**Crystals of three elements: net spin moment per atom and density of states near the Fermi level**

Here are 18 crystals of three elements. The columns show net spin moment per atom and density of states near the Fermi level. These are calculated values. The method is AM05, and the program is Quantum ESPRESSO 7.5. The geometries were not relaxed in this step. They had been relaxed with PBEsol before.

| crystal | structure | net moment per atom (μB) | DOS within 0.2 eV of the Fermi level (states/eV per atom) |
|---|---|---|---|
| Cu2AgRu | I-4m2 | 0.087 | 1.18 |
| AlRhRu | Pmmm | 0.146 | 1.27 |
| V3Sb2Se3 | P-62m | 0.427 | 0.83 |
| CaCo2O6 | P-31m | 0.443 | 0.56 |
| TaCrO4 | Cmmm | 0.500 | 0.14 |
| LaFeS3 | cubic perovskite | 0.525 | 0.75 |
| CoNiRu2 | P2/m | 0.611 | 1.61 |
| Co3Cu3Pt2 | P4mm | 0.752 | 0.88 |
| Mn4Al5Co | P4/mmm | 0.901 | 0.48 |
| FePd2Pt | Pmmm | 0.979 | 0.97 |
| FeSbO3 | R3c | 0.981 | 0.41 |
| MnGaCo2 | Heusler | 1.028 | 0.61 |
| FeNiPd2 | P2/m | 1.097 | 0.98 |
| Fe6Ge2C | P-62m | 1.326 | 0.77 |
| AlFe6Ge2 | P-62m | 1.350 | 0.82 |
| GaFe6Ge2 | P-62m | 1.375 | 0.85 |
| Fe6Ge2B | P-62m | 1.396 | 0.53 |
| FeCo2Pt | Pmmm | 1.528 | 1.08 |

The density of states near the Fermi level and the net spin moment per atom show no clear relation in this table. V3Sb2Se3 and AlFe6Ge2 have nearly the same density of states near the Fermi level: 0.83 states/eV per atom and 0.82 states/eV per atom. Their net spin moment per atom differs clearly: 0.427 μB and 1.350 μB. The mean net spin moment per atom is 0.281 μB for the 3 crystals that contain ruthenium. It is 0.974 μB for the remaining ones. The top value of the net spin moment per atom belongs to FeCo2Pt: 1.528 μB. The bottom value belongs to Cu2AgRu: 0.087 μB.